Using VASP at the r2SCAN level, I obtained the distance to the site's neighbours, change in volume per atom and density of states near the Fermi level for 7 point defects in crystals that contain silicon, as tabulated below.

\begin{tabular}{lrrrrr}
\hline
crystal & crystal structure & defect & mean distance to neighbours (Å) & change in volume (\%) & DOS within 0.4 eV of the Fermi level (states/eV per atom) \\
\hline
NbSi2 & P6\_422 & 5.56\% As & 2.883 & 0.56 & 0.30 \\
TiWSi2 & P-6m2 & 12.5\% Ga & 2.824 & 0.62 & 0.51 \\
HfTiSi2 & Pmn2\_1 & 25\% Zr & 2.751 & 0.60 & 0.32 \\
TaSi2 & P6\_222 & 11.1\% Hf & 2.730 & 1.03 & 0.27 \\
HfSi2 & Cmcm & 12.5\% Ga & 2.707 & 0.99 & 0.16 \\
NiPdSi & P-62m & 11.1\% Ge & 2.527 & 0.86 & 0.27 \\
Si2GeC & P-4m2 & 6.25\% Al & 2.088 & 0.32 & 0.10 \\
\hline
\end{tabular}

In terms of density of states near the Fermi level, TiWSi2 with 12.5% Ga (0.51 states/eV per atom) and Si2GeC with 6.25% Al (0.10 states/eV per atom) mark the two ends of the set. A higher density of states near the Fermi level mostly goes along with a larger distance to the site's neighbours in this set. An exception: TiWSi2 with 12.5% Ga has a higher density of states near the Fermi level than NbSi2 with 5.56% As (0.51 states/eV per atom against 0.30 states/eV per atom), yet its distance to the site's neighbours of 2.824 Å is smaller than the 2.883 Å of NbSi2 with 5.56% As.